### Computed work function, maximum atomic spin moment, density of states near the Fermi level and mean nearest-neighbour distance for single layers

The table lists the work function, maximum atomic spin moment, density of states near the Fermi level and mean nearest-neighbour distance of 10 single layers, which we calculate with WC in SIESTA 5.4.2.

| crystal | work function (eV) | max. spin moment of an atom (μB) | DOS within 0.2 eV of the Fermi level (states/eV per atom) | mean nearest-neighbour distance (Å) |
|---|---|---|---|---|
| ZrTaMoTe6 | 4.73 | 0.22 | 0.61 | 2.79 |
| FeI2 | 4.80 | 3.48 | 1.03 | 2.80 |
| FeBr2 | 5.06 | 3.54 | 0.87 | 2.59 |
| ZrTaMoSe6 | 5.14 | 0.76 | 0.52 | 2.60 |
| VSe2 | 5.16 | 0.86 | 0.45 | 2.50 |
| FeCl2 | 5.38 | 3.57 | 0.74 | 2.44 |
| V2SnS6 | 5.87 | 1.02 | 0.71 | 2.41 |
| FeClO | 6.40 | 3.66 | 0.86 | 2.07 |
| CrFeO4 | 7.13 | 1.97 | 1.06 | 1.89 |
| CoNiO4 | 7.79 | 0.76 | 0.45 | 1.86 |

The maximum atomic spin moment ranges from 0.22 μB for ZrTaMoTe6 to 3.66 μB for FeClO. Crystals with a higher density of states near the Fermi level tend to have a larger maximum atomic spin moment as well, although the trend is not strict. Compared with FeCl2, CrFeO4 has a higher density of states near the Fermi level (1.06 states/eV per atom against 0.74 states/eV per atom) but a smaller maximum atomic spin moment (1.97 μB against 3.57 μB), contrary to the trend. ZrTaMoTe6 also departs from the trend. It has the higher density of states near the Fermi level (0.61 states/eV per atom against 0.45 states/eV per atom for VSe2), yet its maximum atomic spin moment is smaller (0.22 μB against 0.86 μB). Crystals that contain iron, 5 in number, reach a mean maximum atomic spin moment of 3.24 μB, while the others reach 0.72 μB.